This table holds calculated maximum atomic spin moment and work function for 7 sheets that contain tellurium. The method is LDA, and the program is GPAW. Before these calculations, each structure was relaxed with rev-vdW-DF2.

| crystal | form | max. spin moment of an atom (μB) | work function (eV) |
|---|---|---|---|
| CrTe2 | 2 layers | 2.458 | 5.246 |
| HfCrTe2S2 | 2 layers | 2.374 | 5.453 |
| FeTe | 4 layers | 1.883 | 4.411 |
| HfVTe4 | 2 layers | 1.277 | 5.044 |
| HfVTe2S2 | 2 layers | 1.056 | 5.303 |
| VTe2 | 4 layers | 0.807 | 5.293 |
| VTeSe | 2 layers | 0.749 | 5.084 |

The work function does not follow the maximum atomic spin moment in any clear way. Work function ranges from 4.411 eV for FeTe to 5.453 eV for HfCrTe2S2.